Films that contain tin, computed work function and density of states near the Fermi level

This entry records calculated work function and density of states near the Fermi level for 8 films that contain tin. All values were obtained with LDA as implemented in GPAW. Prior to these calculations, all structures had been relaxed using PBEsol.

\begin{tabular}{lrrrr}
\hline
crystal & crystal structure & film & work function (eV) & DOS within 0.2 eV of the Fermi level (states/eV per atom) \\
\hline
Si6SnC(11-20) & R3m & 7.5 Å & 4.587 & 0.214 \\
Ag3Sn(100) & Pmmn & 9.5 Å & 4.758 & 0.269 \\
Mg3Sn(0001) & – & 10 Å, Mg at the surface & 3.847 & 0.349 \\
InAu3Sn2(110) & – & 15 Å, In at the surface & 4.607 & 0.393 \\
InCu6Sn(0001) & – & 8 Å, In at the surface & 4.864 & 0.444 \\
Mo3Sn(0001) & – & 9 Å, Sn at the surface & 4.824 & 0.478 \\
GaInAu2Sn(0001) & – & 13 Å, Sn at the surface & 4.369 & 0.554 \\
InSn2(110) & – & 12 Å, In at the surface & 4.164 & 0.652 \\
\hline
\end{tabular}

Comparing the work function with the density of states near the Fermi level across the table reveals no clear pattern. Si6SnC(11-20) and InAu3Sn2(110) have nearly the same work function (4.587 eV and 4.607 eV) but clearly different values of the density of states near the Fermi level (0.214 states/eV per atom and 0.393 states/eV per atom). The work function ranges from 3.847 eV for Mg3Sn(0001) to 4.864 eV for InCu6Sn(0001).